Scope: 19 point defects in crystals that contain indium. Quantities: maximum gap near the Fermi level and outward shift of the neighbours. Method: PBEsol, run in the unnamed plane-wave code.

| crystal | crystal structure | defect | max. gap near the Fermi level (eV) | mean outward shift of neighbours (Å) |
|---|---|---|---|---|
| Al2In2AsP3 | Cm | As vacancy, +0.5% biaxial strain in the (001) plane, cell of 31 atoms | 0.99 | −0.22 |
| GaInS2 | Pmn2_1 | In-on-Ga antisite, cell of 32 atoms | 1.29 | 0.14 |
| GaInO3 | Cm | Ga-on-In antisite (6-fold site), cell of 30 atoms | 1.26 | −0.03 |
| ScInCu2O4 | P-3m1 | In vacancy, −1% biaxial strain in the (0001) plane, cell of 31 atoms | 1.56 | 0.16 |
| AlGa2InO6 | Cm | Ga vacancy (site 2 of 2), cell of 29 atoms | 2.00 | 0.17 |
| ScInN2 | R-3m | N vacancy, +1.6% biaxial strain in the (0001) plane, cell of 27 atoms | 1.50 | 0.02 |
| ScInO3 | R3c | O vacancy, cell of 39 atoms | 1.93 | −0.05 |
| Y2GaInN4 | R-3m | In-on-Ga antisite, cell of 32 atoms | 1.79 | 0.07 |
| Ga3In4AsP6 | Cm | In vacancy (site 2 of 4), cell of 27 atoms | 0.66 | −0.26 |
| GaInAg2Se4 | I-4 | Ga vacancy, cell of 31 atoms | 0.24 | −0.18 |
| Sc3In2N5 | Immm | In-on-Sc antisite (site 2 of 2), cell of 30 atoms | 1.31 | 0.06 |
| AlInCu2O4 | C2/m | O vacancy (next to 2 Al, 1 Cu and 1 In), −0.5% biaxial strain in the (001) plane, cell of 31 atoms | 1.52 | −0.10 |
| YScInN3 | P3m1 | N vacancy (site 4 of 6), cell of 35 atoms | 0.91 | 0.13 |
| Al4GaInN6 | Cm | Al vacancy (site 1 of 4), cell of 23 atoms | 1.26 | 0.16 |
| InAlSb2 | R3m | In vacancy, cell of 27 atoms | 0.28 | −0.48 |
| Al5In2Sb6As | Cm | In vacancy (site 2 of 2), cell of 27 atoms | 0.43 | −0.45 |
| Sc2Al2InN5 | R3m | In vacancy, cell of 39 atoms | 0.88 | 0.08 |
| In2O3 | R3m | O vacancy (site 2 of 3), cell of 34 atoms | 0.83 | −0.07 |
| Ga7InAs8 | Cm | Ga vacancy (site 6 of 7), cell of 31 atoms | 0.22 | −0.27 |

Of all entries, the Ga vacancy in AlGa2InO6 has the largest maximum gap near the Fermi level (2.00 eV). The smallest belongs to the Ga vacancy in Ga7InAs8 (0.22 eV). Crystals with a larger outward shift of the neighbours mostly have a larger maximum gap near the Fermi level as well. One exception is the Al vacancy in Al4GaInN6 against the O vacancy in ScInO3: the Al vacancy in Al4GaInN6 has the larger outward shift of the neighbours (0.16 Å against −0.05 Å), yet its maximum gap near the Fermi level is smaller (1.26 eV against 1.93 eV). The N vacancy in YScInN3 also runs against the tendency. Its outward shift of the neighbours is larger than that of the O vacancy in AlInCu2O4 (0.13 Å against −0.10 Å), yet its maximum gap near the Fermi level is smaller than that of the O vacancy in AlInCu2O4 (0.91 eV against 1.52 eV). The 4 crystals that contain arsenic have a mean maximum gap near the Fermi level of 0.57 eV. The others average 1.24 eV.